The formation energy, volume per atom and net spin moment per atom of crystals that contain nitrogen

Calculations with PBE+U in VASP give the formation energy, volume per atom and net spin moment per atom of the 9 crystals that contain nitrogen listed below. No calculation enters the mean atomic mass, which is fixed by the formula of each crystal.

| crystal | structure | formation energy (eV/atom) | volume per atom (Å³) | net moment per atom (μB) | mean atomic mass (u) |
|---|---|---|---|---|---|
| Eu2TaAg3N4 | C2/c | -0.51 | 18.2 | 1.40 | 86 |
| BaCrNO5 | Cm | -1.90 | 16.5 | 0.38 | 35 |
| Fe3NO4F3 | R3 | -1.51 | 16.5 | 0.00 | 28 |
| V2CdN2O10 | Fdd2 | -1.25 | 10.2 | 0.13 | 27 |
| Ni3NF12 | Im-3m | -1.32 | 13.7 | 0.31 | 26 |
| V3NO7 | R3m | -1.84 | 12.8 | 0.55 | 25 |
| NaMnNO4 | Pnma | -1.25 | 10.6 | 0.00 | 22 |
| Mg2CrNO6 | Cmcm | -1.72 | 11.6 | 0.00 | 21 |
| LiNiNO4 | Pnma | -1.22 | 11.8 | 0.29 | 21 |

- Crystals with a larger volume per atom mostly have a higher mean atomic mass as well.
- LiNiNO4 and V2CdN2O10 go against the tendency. With 11.8 Å³ against 10.2 Å³, the volume per atom of LiNiNO4 is larger, while its mean atomic mass, 21 u, is lower than that of V2CdN2O10, 27 u.
- Of all entries, Eu2TaAg3N4 shows the largest volume per atom and V2CdN2O10 the smallest volume per atom.